Given: the band gaps of 15 crystals of four elements, as calculated with PBE+D3(BJ) in CP2K. Structures: relaxed with r2SCAN before the calculations reported here. Unlike the other columns, the mean atomic mass comes from the formula, not from the calculations.

| crystal | structure | mean atomic mass (u) | band gap (eV) |
|---|---|---|---|
| AlGaInSb3 | Cm | 96.1 | 0.279 |
| MgCd2HgSe4 | Cm | 95.7 | 0.574 |
| AlIn5As5P | Pm | 83.9 | 0.000 |
| La2Al4Cu3Ag3 | Amm2 | 75.0 | 0.000 |
| MgCd2HgS4 | Cm | 72.2 | 1.110 |
| AlSbAsP | P3m1 | 63.7 | 0.000 |
| Sr2H3Se6N | P-62m | 55.5 | 0.000 |
| SiGeSn2S8 | Pmmm | 49.6 | 0.000 |
| Rb2Li2SeS | Pmm2 | 49.3 | 2.517 |
| Na2BiSbO6 | R3 | 47.3 | 1.703 |
| SiGeSn2O8 | Pmmm | 38.8 | 1.337 |
| Sr2MgGe2O7 | P-42_1m | 38.1 | 3.780 |
| MgAlInO4 | Imma | 32.9 | 2.668 |
| Sr2MgSi2O7 | P-42_1m | 30.6 | 4.639 |
| K2NaAlF6 | Fm-3m | 24.2 | 7.326 |

Where the band gap is larger, the mean atomic mass tends to be lower. MgCd2HgSe4 and AlSbAsP go against it. Although the band gap of MgCd2HgSe4 (0.574 eV) is larger than that of AlSbAsP (0.000 eV), its mean atomic mass (95.7 u) is higher than the 63.7 u of AlSbAsP.